# Table of surface energy, mean nearest-neighbour distance and density of states near the Fermi level for films with (100) faces that contain germanium

The table lists the surface energy, mean nearest-neighbour distance and density of states near the Fermi level of 18 films with (100) faces that contain germanium. All values were calculated with PBE in the unnamed code.

```
crystal,crystal structure,film,surface energy (J/m²),mean nearest-neighbour distance (Å),DOS within 0.2 eV of the Fermi level (states/eV per atom)
Si3GeC2(100),I-4m2,8.2 Å,1.13,1.961,0.2
Si2GeC(100),Pmn2_1,11.7 Å,0.41,2.016,0.1
Si4Ge4SnC(100),Imm2,3.8 Å,0.74,2.266,0.2
CoNiSiGe(100),P2_1,4.6 Å,1.10,2.285,0.6
NiPdSiGe(100),Pmn2_1,8.4 Å,1.27,2.353,0.5
Mn2SiGe(100),P2_1,13.8 Å,1.48,2.357,0.7
NiGe(100),Pnma,8.1 Å,1.69,2.377,0.6
Cu2GeSe3(100),Imm2,6.1 Å,0.29,2.379,0.4
YNi2Ge2(100),I4/mmm,4.1 Å,1.34,2.398,0.7
MnFeGe4(100),I422,8.9 Å,1.37,2.429,0.7
LuNi2Ge2(100),I4/mmm,6.0 Å,1.50,2.436,0.7
NiPdGe2(100),Pmn2_1,3.6 Å,0.99,2.478,0.6
Mo2SiGe(100),P2_1,14.8 Å,1.81,2.503,0.7
Ti2Si3Ge(100),C2,6.4 Å,1.72,2.555,0.7
WMoSi2Ge2(100),Cmmm,4.7 Å,1.75,2.610,0.7
TaWSi2Ge2(100),C2/m,12.3 Å,1.70,2.640,0.6
LaSiGe(100),I-4m2,6.4 Å,0.91,2.689,0.6
LaGeSn(100),I-4m2,8.7 Å,0.66,2.845,0.4
```

Where the density of states near the Fermi level is higher, the surface energy is usually higher too. YNi2Ge2(100) and TaWSi2Ge2(100) form an exception. YNi2Ge2(100) has the higher density of states near the Fermi level of the two, with 0.7 states/eV per atom against 0.6 states/eV per atom. Its surface energy, however, is lower, with 1.34 J/m² against 1.70 J/m². Mo2SiGe(100) has the highest surface energy in the table, at 1.81 J/m². Cu2GeSe3(100) has the lowest, at 0.29 J/m².